## Calculated volume per atom, Poisson's ratio, shear modulus and longitudinal speed of sound for crystals that contain nitrogen

All values in this table were calculated with PBEsol, using VASP 6.6.1. It covers the volume per atom, Poisson's ratio, shear modulus and longitudinal speed of sound of 16 crystals that contain nitrogen.

\begin{tabular}{lrrrrr}
\hline
crystal & structure & volume per atom (Å³) & Poisson's ratio & shear modulus (GPa) & longitudinal speed of sound (km/s) \\
\hline
CrN & I4/mmm & 8.441 & 0.28 & 143.5 & 8.5 \\
Sc2Al2GaN5 & R-3m & 9.693 & 0.22 & 161.5 & 9.6 \\
ScAlN2 & Pmmn & 9.816 & 0.21 & 163.9 & 10.3 \\
TiW2CN2 & P-6m2 & 9.950 & 0.21 & 269.9 & 7.6 \\
Sc2AlN3 & C2/c & 10.331 & 0.21 & 161.1 & 10.1 \\
Ta2MoN3 & R32 & 10.413 & 0.25 & 216.4 & 7.0 \\
Mg3BN3 & P4/mmm & 10.644 & 0.31 & 51.6 & 8.2 \\
ZrTaN2 & P-6m2 & 11.048 & 0.26 & 174.1 & 6.9 \\
ScZr3N4 & Pm-3m & 11.643 & 0.23 & 166.5 & 8.5 \\
YSc2GaN4 & I4/mmm & 11.699 & 0.24 & 122.5 & 8.1 \\
Al2GaInN4 & P-42m & 11.825 & 0.28 & 92.8 & 7.7 \\
GaN & R-3m & 11.863 & 0.24 & 93.8 & 6.9 \\
MgCd2C3N6 & C2/m & 12.313 & 0.38 & 26.5 & 5.7 \\
Al5GaP2N4 & P31m & 13.432 & 0.27 & 74.1 & 8.5 \\
AlGa2P2N & I-4m2 & 16.955 & 0.27 & 56.3 & 6.7 \\
Ga3As2N & Cmc2\_1 & 18.051 & 0.26 & 55.0 & 5.4 \\
\hline
\end{tabular}

In most cases, the crystals with the higher shear modulus showed the lower Poisson's ratio. The trend did not hold for Ta2MoN3 compared with Sc2AlN3. Although Ta2MoN3 had the higher shear modulus (216.4 GPa versus 161.1 GPa), its Poisson's ratio (0.25) was higher than that of Sc2AlN3 (0.21). Averaged over the 5 crystals that contain scandium, the Poisson's ratio was 0.22. For the rest it was 0.27.